# Comparing formation energy and net spin moment per atom across crystals of three elements

The table below lists the formation energy and net spin moment per atom of 7 crystals of three elements, and every value in it was calculated with PBE+U in VASP.

```
crystal   structure  formation energy (eV/atom)  net moment per atom (μB)
CaGd2O4      spinel                       -3.66                     2.000
HfMnO3         Pnma                       -3.17                     0.000
CsCrF4        P-62m                       -3.11                     0.167
V2Mn3O8        Cmce                       -2.28                     0.385
V3O7F          Cmmm                       -2.19                     0.000
GdPd6As4      P-6m2                       -0.56                     0.000
EuNi2Au4       C2/c                       -0.24                     0.955
```

Knowing the formation energy of a crystal in this table does not tell us much about its net spin moment per atom, since the two show no clear relation here.